# Crystals of space group P-3m1: band gap and elastic constant C12

Here are 8 crystals of space group P-3m1, each with its band gap and elastic constant C12. None of these numbers is measured. They come from PBE calculations that I ran in VASP 6.6.1.

| crystal | band gap (eV) | C12 (GPa) |
|---|---|---|
| Si2Ge | 0.571 | 41.29 |
| Mg3As2 | 0.852 | 45.94 |
| Zn2PbN2 | 0.000 | 68.42 |
| ZnPtSn2 | 0.000 | 68.18 |
| NiPd | 0.000 | 140.94 |
| Ga2O3 | 2.436 | 187.14 |
| Rb2PdC2 | 1.525 | 15.13 |
| CuAuSn2 | 0.000 | 67.37 |

The band gap tells me little about the elastic constant C12 here. The two do not seem to be related in any clear way.